This page gathers lattice parameter b and mean nearest-neighbour distance for 10 crystals of space group P2/m that contain selenium. None of these numbers are measured. They come from r2SCAN+rVV10 calculations run in the unnamed plane-wave code. The mean atomic mass in the table is not a calculated result. It follows directly from the formula.

```
crystal,b (Å),mean atomic mass (u),mean nearest-neighbour distance (Å)
In4Se3S3,3.88,79.2,2.62
VSnSe4,3.57,80.9,2.56
Sb4Se3S3,3.96,82.0,2.72
As4Te4SeS,3.93,92.1,2.77
Sb2TeSeS,4.07,96.4,2.79
HfPtSe2S2,3.67,99.3,2.48
NbPtSe4,3.64,100.6,2.55
TaSnSe4,3.66,102.6,2.62
Sb4Te4SeS,4.18,110.8,2.96
TaPtSe4,3.64,115.3,2.55
```

If you compare pairs of crystals, the one with the larger mean nearest-neighbour distance mostly also has the larger lattice parameter b. Not every pair follows this. For VSnSe4 the mean nearest-neighbour distance is 2.56 Å and the lattice parameter b is 3.57 Å. For HfPtSe2S2 they are 2.48 Å and 3.67 Å. So the larger mean nearest-neighbour distance here comes with the smaller lattice parameter b. Sb4Te4SeS comes out on top in mean nearest-neighbour distance, at 2.96 Å, while HfPtSe2S2 sits at the bottom with 2.48 Å.

Calculations of this kind do not tell us whether all of these crystals can actually be made. Some of them exist only on paper.